Computed Fermi velocity, maximum atomic spin moment and degree of spin polarisation near the Fermi level of selected crystals of space group Pmm2

This table collects calculated Fermi velocity, maximum atomic spin moment and degree of spin polarisation near the Fermi level for 9 crystals of space group Pmm2. All values come from PBEsol calculations carried out in FLEUR. The crystal structures had previously been relaxed with PBE.

| crystal | mean Fermi velocity (×10⁵ m/s) | max. spin moment of an atom (μB) | degree of spin polarisation (%) |
|---|---|---|---|
| MnCoCuPd | 2.94 | 3.50 | 60 |
| MnCoNiPd | 2.85 | 3.39 | 52 |
| CoNiSn2 | 2.96 | 0.48 | 51 |
| MnCoPdPt | 2.91 | 3.58 | 44 |
| Co2NiRh | 2.67 | 1.88 | 40 |
| CoNiSi2 | 3.64 | 0.28 | 24 |
| Co3Ir | 2.71 | 1.81 | 15 |
| FeCuRe2 | 3.61 | 1.62 | 5 |
| RuWCN | 3.22 | 0.25 | 2 |

A higher degree of spin polarisation near the Fermi level generally goes with a larger maximum atomic spin moment in this table, with some exceptions. Compared with MnCoPdPt, MnCoNiPd has the higher degree of spin polarisation near the Fermi level (52 % against 44 %) and yet the smaller maximum atomic spin moment (3.39 μB against 3.58 μB). The maximum atomic spin moment ranges from 0.25 μB for RuWCN to 3.58 μB for MnCoPdPt. With a degree of spin polarisation near the Fermi level of 52 %, MnCoNiPd nearly matches CoNiSn2 (51 %). Its maximum atomic spin moment of 3.39 μB, however, is clearly different from the 0.48 μB of CoNiSn2. Splitting the table gives a mean maximum atomic spin moment of 3.49 μB for the 3 crystals that contain palladium and of 1.05 μB for all others.